The table below lists 11 crystals of two elements together with their volume per atom and density, all of which were calculated with r2SCAN in VASP 6.6.1.

| crystal | structure | volume per atom (Å³) | density (g/cm³) |
|---|---|---|---|
| CsMg3 | Pmm2 | 37.9 | 2.3 |
| SiC3 | P-4m2 | 8.0 | 3.3 |
| ClO | CsCl type | 12.5 | 3.4 |
| CuCl | zinc blende | 19.2 | 4.3 |
| Ti3Si | Fm-3m | 15.4 | 4.6 |
| ZnO | P4_2/mnm | 12.4 | 5.4 |
| Y3Ge | Cu3Au type | 25.7 | 5.5 |
| PbS | zinc blende | 36.0 | 5.5 |
| CrN | WC type | 8.0 | 6.8 |
| PdSn | Pnma | 19.5 | 9.6 |
| In2Au | antifluorite | 23.8 | 9.9 |

- Knowing the volume per atom of a crystal in this table tells us little about its density, since the two are not related in any evident way.
- Density follows directly from two quantities: the mean atomic mass and the volume per atom. Dividing the first, in u, by the second, in Å³, and multiplying by 1.6605 yields the density in g/cm³.
- A close similarity in volume per atom does not guarantee one in density. CuCl (19.2 Å³) and PdSn (19.5 Å³) are a case in point, with a density of 4.3 g/cm³ and 9.6 g/cm³.